# How crystals of space group P4/nmm differ in density and volume per atom

The table below lists the density and volume per atom of 13 crystals of space group P4/nmm, all calculated with WC in GPAW.

| crystal | density (g/cm³) | volume per atom (Å³) |
|---|---|---|
| AgPt | 15.88 | 15.842 |
| Bi | 10.38 | 33.432 |
| ZrInN2 | 7.95 | 12.225 |
| TiGa | 6.06 | 16.100 |
| RbMnBi | 5.90 | 32.790 |
| BaIF | 5.60 | 27.988 |
| SrIF | 4.97 | 26.016 |
| KCdSb | 4.85 | 31.164 |
| RbMnSb | 4.77 | 30.390 |
| TiSi | 4.24 | 14.880 |
| LiBe2Ge2 | 3.92 | 14.428 |
| BaMgSi | 3.83 | 27.451 |
| SrMgSi | 3.07 | 25.274 |

As for density and volume per atom, the table gives no sign that one tracks the other. To get a density, divide the mean atomic mass (in u) by the volume per atom (in Å³), then multiply by 1.6605 for a value in g/cm³.